This table contains calculated values of density and mean nearest-neighbour distance for 8 crystals of space group P4/mmm. The calculations used PET-OMat-S and were carried out in UPET 0.3.1. Mean atomic masses are obtained from the formulas, not from the calculations.

```json
[
  {"crystal": "Ca4Mn2In2O11", "density (g/cm³)": 4.6, "mean atomic mass (u)": 35.6, "mean nearest-neighbour distance (Å)": 2.09},
  {"crystal": "TaRuPb2O6", "density (g/cm³)": 10.0, "mean atomic mass (u)": 79.2, "mean nearest-neighbour distance (Å)": 2.14},
  {"crystal": "Zn2GaCoN", "density (g/cm³)": 6.7, "mean atomic mass (u)": 54.7, "mean nearest-neighbour distance (Å)": 2.15},
  {"crystal": "ZrTiPb2O6", "density (g/cm³)": 7.9, "mean atomic mass (u)": 64.9, "mean nearest-neighbour distance (Å)": 2.18},
  {"crystal": "Ba3MgP2O", "density (g/cm³)": 3.7, "mean atomic mass (u)": 73.5, "mean nearest-neighbour distance (Å)": 2.59},
  {"crystal": "TiTaAl2Ru4", "density (g/cm³)": 9.9, "mean atomic mass (u)": 85.9, "mean nearest-neighbour distance (Å)": 2.65},
  {"crystal": "CuW", "density (g/cm³)": 14.6, "mean atomic mass (u)": 123.7, "mean nearest-neighbour distance (Å)": 2.66},
  {"crystal": "Pt6PbSb", "density (g/cm³)": 17.9, "mean atomic mass (u)": 187.4, "mean nearest-neighbour distance (Å)": 2.87}
]
```

The largest value of density is found for Pt6PbSb, the smallest for Ba3MgP2O. The two values are 17.9 g/cm³ and 3.7 g/cm³. In general, where the mean atomic mass is higher, the density is higher too. Compare Ba3MgP2O (mean atomic mass 73.5 u, density 3.7 g/cm³) with Zn2GaCoN (mean atomic mass 54.7 u, density 6.7 g/cm³). Here the crystal with the higher mean atomic mass has the lower density. The volume per atom is 33.201 Å³ for Ba3MgP2O and 13.473 Å³ for Zn2GaCoN. This difference accounts for the lower density of Ba3MgP2O, despite its heavier atoms, because density equals mean atomic mass over volume per atom. Of the crystals in the table, 4 contain oxygen. Their mean density is 6.5 g/cm³, compared with 12.3 g/cm³ for the others.